**Lattice parameter c, density, volume per atom and lattice parameter b across crystals of space group Pnc2**

The table below lists 9 crystals of space group Pnc2 with their lattice parameter c, density, volume per atom and lattice parameter b, all calculated with SevenNet-0 in SevenNet.

```
crystal	c (Å)	density (g/cm³)	volume per atom (Å³)	b (Å)
GeSnO4	5.6233	6.4	10.96	4.62
TiGeO4	5.4330	5.1	10.01	4.52
SiGeO4	5.2303	5.3	8.65	4.23
HfGeO4	5.5255	8.0	10.93	4.73
ZrHfO4	5.8059	7.3	12.69	4.96
NbMnC	5.7467	7.5	11.83	4.80
ZrTiO4	5.7576	4.8	11.82	4.83
TaAlO4	5.5334	7.2	10.41	4.61
HfSnO4	5.7819	8.1	12.41	4.88
```

ZrHfO4 has the largest volume per atom in the table at 12.69 Å³, and SiGeO4 the smallest volume per atom at 8.65 Å³. There is a tendency for the volume per atom to be larger where the lattice parameter c is larger. ZrTiO4 and NbMnC go against this: the lattice parameter c of ZrTiO4 is larger (5.7576 Å against 5.7467 Å), yet its volume per atom is smaller (11.82 Å³ against 11.83 Å³). For the 4 crystals that contain germanium, the mean volume per atom comes to 10.14 Å³, compared with 11.83 Å³ for all other entries.